All 10 crystals that contain molybdenum in the table were calculated in UPET with PET-OMAD-S, and the minimum optical phonon frequency, transverse speed of sound, Young's modulus and formation energy given are the resulting values.

| crystal | min. optical phonon at Γ (cm⁻¹) | transverse speed of sound (km/s) | Young's modulus (GPa) | formation energy (eV/atom) |
|---|---|---|---|---|
| TaMoN2 (Pmma) | 142.1 | 3.7 | 428.2 | -0.86 |
| WMoC (Pmn2_1) | 121.8 | 3.2 | 354.5 | -0.14 |
| TiTa2MoSi4 (Pmm2) | 82.5 | 2.5 | 146.6 | -0.40 |
| HfMoN (P3m1) | 109.0 | 2.8 | 243.6 | -0.89 |
| TiMo3N4 (P-6m2) | 120.2 | 4.9 | 503.9 | -0.91 |
| TaWMo2 (Cmm2) | 97.7 | 2.5 | 235.6 | -0.04 |
| AlMoN2 (P4/mmm) | 144.0 | 3.9 | 270.9 | -0.63 |
| ZrMo3C2N2 (P-3m1) | 104.3 | 4.4 | 408.9 | -0.35 |
| Nb2WMoAs4 (Pmm2) | 64.0 | 3.1 | 235.6 | -0.43 |
| TiTaMo2 (Pmmm) | 136.2 | 2.0 | 125.6 | -0.08 |

The Young's modulus is highest for TiMo3N4 and lowest for TiTaMo2, at 503.9 GPa and 125.6 GPa respectively. There is a general tendency here: where the Young's modulus is higher, the transverse speed of sound is usually higher as well. This does not hold for TaMoN2 and AlMoN2. The Young's modulus of TaMoN2 is higher (428.2 GPa against 270.9 GPa), but its transverse speed of sound of 3.7 km/s is lower than the 3.9 km/s of AlMoN2. The mean Young's modulus is 371.1 GPa for the 5 crystals that contain nitrogen and 219.6 GPa for all the others.